We ran SevenNet-0 calculations in SevenNet on 11 crystals that contain nickel and collected their density, transverse speed of sound and elastic constant C13 in the table below.

| crystal | density (g/cm³) | transverse speed of sound (km/s) | C13 (GPa) |
|---|---|---|---|
| Fe2NiPt (P3m1) | 12.317 | 1.91 | 176.8 |
| Al3CoNiPt (P4mm) | 8.480 | 1.78 | 158.6 |
| BeNiPt2 (P4/mmm) | 14.874 | 1.84 | 229.1 |
| FeCo2Ni (P3m1) | 9.324 | 3.02 | 100.8 |
| Ni3RuSi4 (R3) | 6.775 | 2.25 | 158.1 |
| CoNiRu2 (P-6m2) | 10.630 | 2.28 | 157.3 |
| Mg2Ni3N (R-3m) | 5.774 | 3.13 | 101.4 |
| SrMnNiAs2 (I-4m2) | 6.083 | 1.93 | 42.6 |
| CoNiCuRu (I-4m2) | 9.877 | 2.03 | 186.8 |
| MnFeCo4Ni2 (P3m1) | 9.008 | 2.84 | 157.5 |
| Ni2SeS (P3m1) | 5.609 | 1.35 | 66.0 |

The highest density belongs to BeNiPt2, with 14.874 g/cm³, and the lowest density to Ni2SeS, with 5.609 g/cm³. If you sort by density, you will see the elastic constant C13 climb along with it for most of the crystals, though not for every one. An exception to watch for is FeCo2Ni. Its density of 9.324 g/cm³ is above the 6.775 g/cm³ of Ni3RuSi4, and still its elastic constant C13 (100.8 GPa) is lower than that of Ni3RuSi4 (158.1 GPa). The 3 crystals that contain platinum have a mean density of 11.890 g/cm³. The others average 7.885 g/cm³.